The table holds the net spin moment per atom and formation energy of 12 crystals of three elements. All values are my own calculations with PBE, run in VASP 6.6.1.

\begin{tabular}{lrrr}
\hline
crystal & structure & net moment per atom (μB) & formation energy (eV/atom) \\
\hline
Mn5CuBi3 & P6\_3/mcm & 1.893 & 0.42 \\
LaCr6Sn5 & R-3m & 0.161 & 0.12 \\
Mn3Au3Sn2 & Amm2 & 1.439 & 0.09 \\
SrZn2Co4 & I4/mcm & 0.761 & 0.04 \\
Mn2FeCo & P4/mmm & 1.769 & 0.03 \\
CrFeNi2 & P4mm & 0.694 & 0.03 \\
FePd2Ge2 & Pmma & 0.000 & -0.16 \\
La12Co6Pb & Im-3 & 0.000 & -0.19 \\
Mg4Ga6Ni5 & R3m & 0.000 & -0.21 \\
Lu5Mn2C7 & Cmmm & 0.000 & -0.35 \\
Y2Ga9Co3 & Cmcm & 0.000 & -0.48 \\
Ta3V7Si6 & P-62m & 0.000 & -0.58 \\
\hline
\end{tabular}

Crystals with a higher formation energy mostly have a larger net spin moment per atom as well, though not without exceptions. Compare LaCr6Sn5 with Mn2FeCo: the first has the higher formation energy (0.12 eV/atom against 0.03 eV/atom) and still the smaller net spin moment per atom (0.161 μB against 1.769 μB). The highest formation energy here belongs to Mn5CuBi3, at 0.42 eV/atom. At the other end is Ta3V7Si6, with −0.58 eV/atom.